For 11 crystals of space group P3m1 that contain selenium, the lattice parameter a and band gap were computed at the optB88-vdW level with VASP. The table gives the results. No calculation was needed for the mean atomic mass, which follows from the formula. These results say nothing about whether every crystal here can be made. Some of them exist only on paper.

```
crystal,mean atomic mass (u),a (Å),band gap (eV)
GaAuSe2,106.16,4.260,0.00
Zn5SnTeSe5,80.67,4.099,0.00
Hg3Te2Se,155.99,4.609,0.00
Mo2SeS3,61.18,3.224,0.74
HfSeS,96.51,3.699,0.69
SnPb5TeSe5,139.76,4.403,0.34
InAuSe2,117.43,4.372,0.00
ZnHgSe2,105.98,4.211,0.00
Ge5SnTeSe5,83.69,4.087,0.50
GeBi3SbSe7,114.51,4.145,0.24
ZrSeS,67.42,3.734,0.57
```

As the lattice parameter a grows, the band gap tends to fall, though not in every case. SnPb5TeSe5 and Zn5SnTeSe5 go against this tendency. SnPb5TeSe5 has the larger lattice parameter a (4.403 Å against 4.099 Å), yet its band gap, 0.34 eV, is larger than that of Zn5SnTeSe5, 0.00 eV. For Zn5SnTeSe5 the lattice parameter a is 4.099 Å and the band gap 0.00 eV. For Ge5SnTeSe5 the values are 4.087 Å and 0.50 eV, close in the first and clearly different in the second.